VASP was used with LDA to calculate the volume per atom and density of 10 crystals that contain niobium. The table gives the results. The mean atomic mass comes from the formula alone. No calculation is needed for it.

| crystal | structure | mean atomic mass (u) | volume per atom (Å³) | density (g/cm³) |
|---|---|---|---|---|
| TiNbN2 | P4/mmm | 42.20 | 9.782 | 7.16 |
| NbIrRu2O8 | Cmm2 | 51.27 | 10.561 | 8.06 |
| Hf2TiNbO8 | Cmm2 | 52.15 | 11.471 | 7.55 |
| Hf2NbWO8 | Pm | 63.48 | 11.717 | 9.00 |
| TiNbPb2O6 | Pmm2 | 65.12 | 12.533 | 8.63 |
| Nb2N | P-31m | 66.61 | 12.988 | 8.52 |
| Nb2O5 | Cmmm | 37.97 | 13.486 | 4.68 |
| NbP | I4_1md | 61.94 | 15.365 | 6.69 |
| NbMo3 | P2/m | 95.19 | 15.605 | 10.13 |
| CsLiNb2S6 | R32 | 51.80 | 20.951 | 4.11 |

In density, NbMo3 leads the table with 10.13 g/cm³. CsLiNb2S6 comes last with 4.11 g/cm³. In most pairs of crystals, the one with the higher density also has the higher mean atomic mass.

NbIrRu2O8 is an exception. Its density is higher than that of NbP, 8.06 g/cm³ against 6.69 g/cm³. Yet its mean atomic mass is lower, 51.27 u against 61.94 u. NbP is less dense than NbIrRu2O8 despite its heavier atoms. The explanation lies in the room they take. Each atom of NbP occupies 15.365 Å³. Each atom of NbIrRu2O8 occupies 10.561 Å³. Since density is mass per atom over volume per atom, this settles it.